Band gap, electron affinity and mean nearest-neighbour distance for a set of films that contain oxygen

The band gap, electron affinity and mean nearest-neighbour distance of 11 films that contain oxygen are given in the table below. None of these values is measured: each was calculated with PBE in Quantum ESPRESSO.

| crystal | crystal structure | film | band gap (eV) | electron affinity (eV) | mean nearest-neighbour distance (Å) |
|---|---|---|---|---|---|
| TiSiO4(010) | Cmmm | 12.7 Å | 1.2 | 6.5 | 1.8164 |
| TiO2(001) | P4_2/mnm | 4.4 Å | 1.4 | 4.1 | 1.8797 |
| RbLaO2(11-20) | R-3m | 5.6 Å | 1.4 | 1.4 | 2.4800 |
| Ba2YNbO6(110) | Fm-3m | 6.0 Å | 2.2 | 2.8 | 2.1236 |
| HfSnO4(100) | P-42_1m | 4.8 Å | 2.3 | 5.5 | 1.9904 |
| BaO2(001) | I4/mmm | 6.9 Å | 2.6 | 1.8 | 1.9013 |
| Sr2TiSnO6(100) | I4/m | 11.3 Å | 2.6 | 3.6 | 2.0586 |
| AlGaO3(100) | C2/m | 20.9 Å | 2.7 | 4.2 | 1.8471 |
| Sr2ZrTiO6(100) | I4/m | 11.4 Å | 3.0 | 3.1 | 2.0583 |
| LaVO4(100) | I4_1/amd | 7.5 Å | 3.1 | 3.8 | 1.8360 |
| YClO(100) | P4/nmm | 3.9 Å | 4.9 | 2.3 | 2.4039 |

There is a general tendency for the mean nearest-neighbour distance to be smaller where the electron affinity is larger. HfSnO4(100) goes against this. Its electron affinity is larger than that of LaVO4(100) (5.5 eV against 3.8 eV), yet its mean nearest-neighbour distance is larger (1.9904 Å against 1.8360 Å). The mean nearest-neighbour distance is largest for RbLaO2(11-20), at 2.4800 Å, and smallest for TiSiO4(010), at 1.8164 Å.